Below are the degree of spin polarisation near the Fermi level and density of states near the Fermi level of 6 crystals of space group C2/m that contain copper. The values come from PBE calculations done in FLEUR MaX-R8.1, not from measurement. We did not relax the structures with the same method: that step was done with PBEsol.

\begin{tabular}{lrr}
\hline
crystal & degree of spin polarisation (\%) & DOS within 0.2 eV of the Fermi level (states/eV per atom) \\
\hline
CoCu4 & 53.32 & 0.7 \\
CoCu3 & 55.33 & 0.8 \\
Co2Cu & 63.41 & 0.9 \\
Co2Cu2Ag & 66.66 & 0.9 \\
Co3Cu2 & 67.91 & 1.0 \\
CoNi2Cu & 66.63 & 1.0 \\
\hline
\end{tabular}

The degree of spin polarisation near the Fermi level ranges from 53.32 % for CoCu4 to 67.91 % for Co3Cu2. In most cases, the crystal with the higher density of states near the Fermi level also has the higher degree of spin polarisation near the Fermi level. Compare CoNi2Cu and Co2Cu2Ag: CoNi2Cu has a higher density of states near the Fermi level, 1.0 states/eV per atom against 0.9 states/eV per atom, and still its degree of spin polarisation near the Fermi level of 66.63 % is lower than the 66.66 % of Co2Cu2Ag.